Calculations with PBEsol in GPAW 26.7.0 were carried out for 11 point defects in crystals that contain silicon. The resulting gap between filled and empty levels and maximum atomic spin moment are summarized in the table. Prior to these calculations, the structures were relaxed with PBE.

| crystal | crystal structure | defect | gap between filled and empty levels (eV) | max. spin moment of an atom (μB) |
|---|---|---|---|---|
| ZrHfSi2O8 | I-4m2 | 4.17% N | 0.563 | 0.271 |
| SiC7 | P-42m | Si vacancy, −1% biaxial strain in the (001) plane, cell of 31 atoms | 0.000 | 0.174 |
| Si2GeO6 | C2 | B-doped, cell of 36 atoms | 0.089 | 0.155 |
| Si3Ge2O10 | C2 | In-doped, cell of 30 atoms | 0.030 | 0.122 |
| SiGeO4 | C2 | P-doped, cell of 36 atoms | 1.204 | 0.327 |
| TiSi2O6 | C2 | 16.7% P | 0.620 | 0.297 |
| Si2GeN4 | I-42d | B-doped, cell of 28 atoms | 0.000 | 0.034 |
| MgZnSi2N4 | P2_1 | 12.5% C | 0.389 | 0.209 |
| Si2PbN4 | I-42d | Al-doped, cell of 28 atoms | 0.000 | 0.030 |
| Mg2SiGeO6 | R3 | Mg-on-Ge antisite, cell of 40 atoms | 0.000 | 0.110 |
| SiO2 | P3_121 | 8.33% Al | 0.000 | 0.108 |

In most cases, the maximum atomic spin moment is larger where the gap between filled and empty levels is larger. Counter to the trend, In-doped Si3Ge2O10 shows a maximum atomic spin moment of 0.122 μB, which is smaller than the 0.174 μB found for the Si vacancy in SiC7, even though In-doped Si3Ge2O10 has the larger gap between filled and empty levels (0.030 eV against 0.000 eV).